Below are formation energy, maximum atomic spin moment and band gap on the k-point mesh of 11 crystals of space group Cm, calculated with PBE+U using VASP 6.6.1. Gaps under 0.1 eV are given as zero. The mean atomic mass needs no calculation, just the formula.

| crystal | formation energy (eV/atom) | mean atomic mass (u) | max. spin moment of an atom (μB) | gap on the k-point mesh (eV) |
|---|---|---|---|---|
| MnCd3FeO5 | -1.48 | 52.8 | 4.60 | 0.00 |
| VMn3TlO6 | -1.86 | 46.9 | 4.55 | 0.00 |
| Mn6NiSnO12 | -1.79 | 35.0 | 4.00 | 0.00 |
| Cs5RbFe2O5 | -1.43 | 72.4 | 3.66 | 1.70 |
| Cr7SbO12 | -2.11 | 33.9 | 3.08 | 0.81 |
| RbCrSn3O8 | -2.16 | 47.8 | 2.96 | 1.47 |
| Ba5Co2BiO10 | -2.35 | 65.2 | 2.89 | 0.15 |
| RbK2Cr8O17 | -2.03 | 30.4 | 2.81 | 0.00 |
| Ta2NiPb3O9 | -2.35 | 79.1 | 1.80 | 2.80 |
| Sr3Ni2O5 | -2.22 | 46.0 | 1.76 | 1.07 |
| V6PbO15 | -2.29 | 34.2 | 1.01 | 0.26 |

Where the formation energy is higher, the maximum atomic spin moment is mostly larger as well. Sr3Ni2O5 and Ba5Co2BiO10 go against this: Sr3Ni2O5 has the higher formation energy (-2.22 eV/atom vs -2.35 eV/atom), yet its maximum atomic spin moment is smaller (1.76 μB vs 2.89 μB). Cs5RbFe2O5 is likewise an exception. Compared with VMn3TlO6, it has the higher formation energy (-1.43 eV/atom against -1.86 eV/atom), while its maximum atomic spin moment (3.66 μB) is smaller than that of VMn3TlO6 (4.55 μB). Split the table: the 3 crystals that contain manganese average -1.71 eV/atom in formation energy, the others -2.12 eV/atom.